Using PET-OMAD-S as implemented in UPET, we obtain the minimum optical phonon frequency, longitudinal speed of sound and volume per atom of 17 crystals that contain tungsten, shown in the table. We take the mean atomic mass from the formula, so it does not depend on the calculations.

```
crystal                   min. optical phonon at Γ (cm⁻¹)  mean atomic mass (u)  longitudinal speed of sound (km/s)  volume per atom (Å³)
W5Si9Ge (Imm2)                                        122                 82.97                               6.516                  13.5
TaWMoAs3 (P3m1)                                       105                114.25                               5.239                  16.2
V2WMoSi8 (Cmm2)                                       133                 50.53                               7.772                  12.9
Zr3Hf3WN7 (I4mm)                                       45                 77.93                               6.139                  11.3
NbW2 (I4/mmm)                                         148                153.53                               4.813                  16.3
TaW7 (Pm-3)                                           106                183.48                               4.881                  16.2
VWSi2 (Pmm2)                                          144                 72.74                               5.654                  13.7
WMoGe2 (P2_1)                                          90                106.26                               5.471                  15.1
Ta2WN3 (P-6)                                          152                 97.96                               6.044                  11.0
Li6WSiO8 (Pm)                                         118                 23.85                               5.495                  10.5
WSiSn (Cm)                                             75                110.21                               5.423                  16.3
TaNbWP3 (Cm)                                          113                 91.77                               5.923                  15.0
BaWO3 (cubic perovskite)                              119                 73.83                               5.750                  13.1
TaNbWC3 (P3m1)                                         65                 82.29                               6.206                  10.7
NbW2CN2 (P3m1)                                        103                 83.44                               6.558                  10.4
HfWO4 (Pmmm)                                           42                 71.05                               5.803                  11.8
Al2W3Mo3 (R32)                                        127                111.67                               5.784                  15.0
```

The data show a broad trend in which the volume per atom is smaller where the longitudinal speed of sound is higher. W5Si9Ge departs from this trend: its longitudinal speed of sound is higher than that of Li6WSiO8 (6.516 km/s against 5.495 km/s), yet its volume per atom is larger (13.5 Å³ against 10.5 Å³).

The highest longitudinal speed of sound belongs to V2WMoSi8, with 7.772 km/s. At the other end, the longitudinal speed of sound of NbW2 is lowest, with 4.813 km/s. The volume per atom separates WMoGe2 (15.1 Å³) clearly from Li6WSiO8 (10.5 Å³), even though their values of longitudinal speed of sound are nearly equal at 5.471 km/s and 5.495 km/s.